Table of interlayer binding energy and minimum direct gap for sheets that contain sulfur

The table below lists interlayer binding energy and minimum direct gap for 18 sheets that contain sulfur, calculated with PBE+D3(BJ) in GPAW.

| crystal | form | binding energy of the two layers (J/m²) | minimum direct gap (eV) |
|---|---|---|---|
| GaInSeS | turned 180°, S over Se | 0.1890 | 1.425 |
| MoSeS | turned 180°, S over Se | 0.3563 | 0.984 |
| ZrSeS | turned 180°, S over Se | 0.2792 | 1.128 |
| MoS2 | turned 180°, S over a hollow | 0.4678 | 1.745 |
| SnSeS | parallel, Se over Se | 0.3291 | 1.196 |
| Al2SeS | parallel, Se over S | 0.1893 | 2.491 |
| SnS2 | turned 180°, S over Sn | 0.3009 | 1.688 |
| WS2 | turned 180°, S over W | 0.5295 | 1.885 |
| HfS2 | parallel, S over Hf | 0.3343 | 2.025 |
| Ga2SeS | parallel, S over a hollow | 0.2843 | 1.716 |
| PtSeS | turned 180°, Se over Se | 0.5101 | 1.141 |
| In2SeS | turned 180°, S over Se | 0.1852 | 1.382 |
| ZrS2 | parallel, S over Zr | 0.3425 | 1.644 |
| WSeS | turned 180°, Se over a hollow | 0.5027 | 1.177 |
| In2S3 | turned 180°, S over S | 0.2043 | 1.026 |
| GaSbSe2S | parallel, Se over Se | 0.3571 | 0.994 |
| SiSeS | parallel, Se over Se | 0.3495 | 1.203 |
| AlInCdS4 | turned 180°, S over S | 0.1716 | 0.889 |

Values of interlayer binding energy range from 0.1716 J/m² for AlInCdS4 to 0.5295 J/m² for WS2. In this table, interlayer binding energy and minimum direct gap show no clear relation. Of the crystals, 4 contain indium. Their interlayer binding energy averages 0.1875 J/m², against 0.3666 J/m² for the remainder. With almost equal interlayer binding energy (0.3291 J/m², 0.3343 J/m²), SnSeS and HfS2 still differ in minimum direct gap, at 1.196 eV and 2.025 eV.